A survey of outward shift of the neighbours and maximum gap near the Fermi level in point defects in crystals that contain zinc

Listed below are 14 point defects in crystals that contain zinc together with their outward shift of the neighbours and maximum gap near the Fermi level, as calculated with PBEsol in the unnamed plane-wave code.

```
crystal      crystal structure                                                     defect  mean outward shift of neighbours (Å)  max. gap near the Fermi level (eV)
ZnBe2Cd3Te6                 P1          Zn-on-Be antisite (site 2 of 2), cell of 36 atoms                                  0.15                               1.320
Zn3CdO4                   P3m1                        Zn-on-Cd antisite, cell of 32 atoms                                 -0.17                               0.264
MgZn4Te5                   R3m                 Te vacancy (site 4 of 5), cell of 29 atoms                                 -0.03                               1.385
Zn3Cd4SeS6                 R3m                 Cd vacancy (site 1 of 4), cell of 41 atoms                                 -0.22                               0.825
Zn5Se2S3                   R3m                  S vacancy (site 2 of 3), cell of 29 atoms                                 -0.23                               1.445
MgZn6Te7                   R3m          Te-on-Zn antisite (site 6 of 6), cell of 42 atoms                                  0.30                               0.672
Mg5ZnO6                     Cm                  O vacancy (site 2 of 6), cell of 35 atoms                                  0.02                               1.382
Mg3Zn2S5                I4/mmm        S vacancy (next to 4 Mg and 2 Zn), cell of 49 atoms                                  0.11                               0.485
Zn4SeS3                  P-43m                                S vacancy, cell of 31 atoms                                 -0.32                               1.833
Mg2Zn5O7                   R3m                  O vacancy (site 1 of 7), cell of 41 atoms                                 -0.07                               0.625
MgZnO2                   P-4m2                               Zn vacancy, cell of 31 atoms                                  0.25                               2.068
NaScZn4N4                 P2/m  N vacancy (next to 1 Na, 2 Sc and 4 Zn), cell of 29 atoms                                 -0.01                               1.485
InGaZnO4                   R3m                               Ga vacancy, cell of 27 atoms                                  0.17                               1.377
Ti2ZnCdO6                   R3                  O vacancy (3-fold site), cell of 39 atoms                                 -0.08                               1.391
```

Knowing the maximum gap near the Fermi level of a crystal here tells us little about its outward shift of the neighbours, since the two do not appear to be related in any clear way. Although the Ga vacancy in InGaZnO4 and the O vacancy in Ti2ZnCdO6 share nearly the same maximum gap near the Fermi level (1.377 eV versus 1.391 eV), they differ clearly in outward shift of the neighbours, at 0.17 Å and -0.08 Å.